## Calculated volume per atom and elastic constant C12 across crystals with the Heusler structure that contain palladium

UPET was used to compute the volume per atom and elastic constant C12 of 10 crystals with the Heusler structure that contain palladium with PET-OMAD-S. The table collects the results.

```
crystal  volume per atom (Å³)  C12 (GPa)
LiPd2Ge                 13.36     135.08
LuPd2Pb                 18.97      98.82
HfInPd2                 17.21     139.56
MgZnPd2                 14.47     130.36
LuInPd2                 18.14     104.07
ScPd2Sn                 17.08     118.04
LiPd2Sn                 15.25     115.91
YPd2Pb                  19.48      94.00
YInPd2                  18.70      96.66
TiHgPd2                 15.97     171.61
```

At the top for volume per atom stands YPd2Pb, with 19.48 Å³. At the bottom stands LiPd2Ge, with 13.36 Å³. There is a clear trend. A larger volume per atom tends to come with a lower elastic constant C12. A few crystals may break it. The tendency does not hold for HfInPd2 and LiPd2Sn. With 17.21 Å³ against 15.25 Å³, HfInPd2 has the larger volume per atom, but with 139.56 GPa against 115.91 GPa, its elastic constant C12 is higher.